This table reports the Debye temperature, density, lattice parameter c and formation energy of 14 crystals of space group Pmc2_1 that contain silicon, calculated with PET-OMat-S using UPET.

| crystal | elastic Debye temperature (K) | density (g/cm³) | c (Å) | formation energy (eV/atom) |
|---|---|---|---|---|
| NiPdPtSi | 274 | 11.5 | 5.5867 | -0.361 |
| Pd2SiGe | 313 | 8.2 | 5.7298 | -0.471 |
| PdPtSi2 | 337 | 9.8 | 5.6031 | -0.597 |
| TaPt2Si3 | 346 | 11.7 | 5.5770 | -0.586 |
| Pt2WSi3 | 364 | 12.1 | 5.5939 | -0.497 |
| NbPt2Si3 | 368 | 10.1 | 5.5878 | -0.631 |
| VPt2Si3 | 384 | 10.0 | 5.4613 | -0.586 |
| CoPtSi2 | 411 | 9.6 | 5.3422 | -0.616 |
| CoIrSi2 | 453 | 9.8 | 5.5198 | -0.598 |
| ZrHfMo2Si2 | 458 | 8.5 | 6.9568 | -0.709 |
| SiGeSn2N4 | 485 | 6.0 | 5.0537 | -0.219 |
| ZrNbSi2 | 515 | 6.0 | 6.8002 | -0.754 |
| NiRuSi2 | 542 | 6.9 | 5.5886 | -0.544 |
| TiCo2MoSi2 | 578 | 6.9 | 6.0675 | -0.688 |

The lowest Debye temperature is found for NiPdPtSi (274 K), the highest Debye temperature for TiCo2MoSi2 (578 K). There is a general tendency for the Debye temperature to be lower where the density is higher. One deviation concerns VPt2Si3 and Pd2SiGe, where the density is higher for VPt2Si3 (10.0 g/cm³, compared with 8.2 g/cm³ for Pd2SiGe) but the Debye temperature of VPt2Si3 (384 K) is higher than that of Pd2SiGe (313 K). Likewise, NbPt2Si3 shows the higher density when compared with PdPtSi2 (10.1 g/cm³ and 9.8 g/cm³, respectively), but its Debye temperature is higher (368 K against 337 K).